Calculated minimum direct gap and density of crystals that contain arsenic

Below are the minimum direct gap and density of 7 crystals that contain arsenic. They were calculated, not measured. The method was PBE+D3, and the program was CP2K 2026.2. The column of mean atomic mass was not calculated. It is derived from each formula.

| crystal | structure | minimum direct gap (eV) | mean atomic mass (u) | density (g/cm³) |
|---|---|---|---|---|
| Al2Ga3Sb3As2 | Imm2 | 0.19 | 77.83 | 4.77 |
| AlBSbAs | R3m | 1.24 | 58.62 | 4.64 |
| LaAs | zinc blende | 1.38 | 106.92 | 4.54 |
| Ga4AsP3 | Amm2 | 1.13 | 55.84 | 4.36 |
| Al2InAs2P | Cm | 1.27 | 58.27 | 4.04 |
| BAsO4 | I-4 | 4.82 | 24.95 | 3.57 |
| Al3AsP2 | C222 | 1.59 | 36.30 | 2.82 |

Crystals with a higher mean atomic mass mostly have a higher density as well. An exception appears with LaAs and Al2Ga3Sb3As2. With 106.92 u, LaAs has the higher mean atomic mass, while Al2Ga3Sb3As2 has 77.83 u. The density of LaAs, 4.54 g/cm³, is lower than the 4.77 g/cm³ of Al2Ga3Sb3As2. LaAs has the heavier atoms of the two. It is nevertheless the less dense one. Its atoms take up more room: 39.1 Å³ against 27.1 Å³ for Al2Ga3Sb3As2. Density is mean atomic mass over volume per atom. The larger volume therefore explains the difference. Split the table into the 3 crystals that contain phosphorus and the others. The mean density is 3.74 g/cm³ in the first group. It is 4.38 g/cm³ in the second.